## Table of net spin moments per atom for crystals of four elements

This table lists the net spin moments per atom of 10 crystals of four elements, calculated with SCAN in VASP. For the structures, we relied on a prior relaxation with PBEsol. The mean atomic mass isn't a calculated result. It follows directly from the formula.

| crystal | net moment per atom (μB) | mean atomic mass (u) |
|---|---|---|
| LaAl2FeO6 (I-42m) | 0.5 | 34.5 |
| Cr4AlCuS8 (F-43m) | 0.9 | 39.6 |
| TaNbCr2O8 (Imm2) | 0.5 | 42.2 |
| CoAg2SnS4 (I-42m) | 0.0 | 65.2 |
| Mn3Fe3GeSn (P-6m2) | 1.8 | 65.5 |
| Fe3Co2Ni6Pt (Pm) | 1.4 | 69.4 |
| TlFeNiS2 (I-4m2) | 0.6 | 76.6 |
| Co2Ni2PdPt (P3m1) | 1.0 | 89.5 |
| EuRh2SiAs (Cmcm) | 1.4 | 92.2 |
| Eu2CuAgSb2 (P-6m2) | 2.3 | 119.8 |

Crystals with a larger net spin moment per atom tend to have a higher mean atomic mass as well. Compare Mn3Fe3GeSn with Co2Ni2PdPt. Although the net spin moment per atom of Mn3Fe3GeSn is larger (1.8 μB against 1.0 μB), its mean atomic mass is lower, at 65.5 u against 89.5 u. The mean net spin moment per atom is 0.5 μB across the 3 crystals that contain sulfur, compared with 1.3 μB across the others.